## Computed change in volume per atom and maximum gap near the Fermi level for a set of point defects in crystals that contain oxygen

The change in volume per atom and maximum gap near the Fermi level in this table belong to 12 point defects in crystals that contain oxygen and result from calculations with r2SCAN+D4 in the unnamed plane-wave code.

```
crystal	crystal structure	defect	change in volume (%)	max. gap near the Fermi level (eV)
Mg2ZnO3	P-3m1	In-doped, cell of 24 atoms	5.86	2.9
ZnAl2O4	spinel	P-doped, cell of 28 atoms	5.60	2.3
Sr3SiO	Pnma	S-doped, cell of 40 atoms	4.07	0.8
MgO	rock salt	F-doped, cell of 32 atoms	3.51	5.2
Bi2S2O	Cmme	Te-doped, cell of 30 atoms	3.29	0.9
ZnO	rock salt	P-doped, cell of 54 atoms	2.72	0.7
AuO	P2_1/c	S-doped, cell of 32 atoms	2.31	0.3
BaCu2O2	I4_1/amd	Cd-doped, cell of 30 atoms	2.04	1.0
Bi2SeO2	I4/mmm	25% In	1.02	1.4
InGaZnO4	R3m	Se-doped, cell of 28 atoms	0.68	2.0
InAgO2	R-3m	Cd-doped, cell of 28 atoms	0.28	0.8
BaIn2O4	P2_1/m	Ga-doped, cell of 28 atoms	-2.02	2.8
```

Knowing the change in volume per atom of a crystal here tells you little about its maximum gap near the Fermi level. F-doped MgO has the largest maximum gap near the Fermi level in the table, 5.2 eV, and S-doped AuO has the smallest, 0.3 eV.